# Calculated elastic constant C44, volume per atom, Debye temperature and elastic constant C11 of crystals of three elements

In this example, 8 crystals of three elements are compared. Their elastic constant C44, volume per atom, Debye temperature and elastic constant C11 were calculated with PET-MAD-S 1.6+D3(BJ), using UPET 0.3.1.

```
crystal   structure  C44 (GPa)  volume per atom (Å³)  elastic Debye temperature (K)  C11 (GPa)
Sc4GaN5      I4/mmm      168.0                 10.82                          854.0        431
YGa2N3        P-3m1       97.8                 10.93                          576.9        392
Al2AsP          R3m       38.4                 21.38                          447.5        143
Ga2CdS4      spinel       52.1                 19.85                          300.7         98
Zn2TeSe         R3m       23.6                 25.12                          247.2         95
AlIn6As7        R3m       22.4                 27.17                          242.0        100
InAlSb2       P-4m2       30.0                 31.61                          220.9         83
HfTiS4          I-4       12.8                 26.19                          166.3         25
```

For InAlSb2, the volume per atom is largest in the table, at 31.61 Å³. For Sc4GaN5, it is smallest, at 10.82 Å³. As a rule, crystals with a higher Debye temperature are seen to have a smaller volume per atom, although there are exceptions. Not all crystals follow the trend, as Al2AsP and Ga2CdS4 show. The Debye temperature is higher for Al2AsP (447.5 K versus 300.7 K), but the volume per atom of Al2AsP, 21.38 Å³, is larger than that of Ga2CdS4, 19.85 Å³. The table can be split into the 3 crystals that contain gallium and the rest. The mean volume per atom is 13.87 Å³ for the first group and 26.29 Å³ for the second.